### Calculated band gaps of crystals that contain lead

Calculated values of the band gaps follow for 8 crystals that contain lead. The method is HSE06@PBE, and the program is GPAW. Before these calculations, the structures were relaxed with PBEsol. The column of mean atomic mass is derived from the formula and is not a result of the calculations.

```json
[
  {"crystal": "BaSn2PbO6 (Imm2)", "band gap (eV)": 2.432, "mean atomic mass (u)": 68},
  {"crystal": "CaPbCl4 (R-3m)", "band gap (eV)": 5.146, "mean atomic mass (u)": 65},
  {"crystal": "Pb2Bi2Te5 (Cm)", "band gap (eV)": 0.356, "mean atomic mass (u)": 163},
  {"crystal": "BaSn2PbO6 (Fm-3m)", "band gap (eV)": 2.878, "mean atomic mass (u)": 68},
  {"crystal": "Si2GePbO8 (C2/m)", "band gap (eV)": 3.115, "mean atomic mass (u)": 39},
  {"crystal": "MgPbSeS (P-6m2)", "band gap (eV)": 1.137, "mean atomic mass (u)": 86},
  {"crystal": "PbS (P6_3/mmc)", "band gap (eV)": 1.892, "mean atomic mass (u)": 120},
  {"crystal": "KPbBr3 (cubic perovskite)", "band gap (eV)": 1.973, "mean atomic mass (u)": 97}
]
```

In most cases, a crystal whose mean atomic mass is higher has a smaller band gap. Compare CaPbCl4 with Si2GePbO8: the mean atomic mass is 65 u and 39 u, so CaPbCl4 has the higher mean atomic mass. The band gap of CaPbCl4 (5.146 eV) is nevertheless larger than that of Si2GePbO8 (3.115 eV). The band gap ranges from 0.356 eV for Pb2Bi2Te5 to 5.146 eV for CaPbCl4.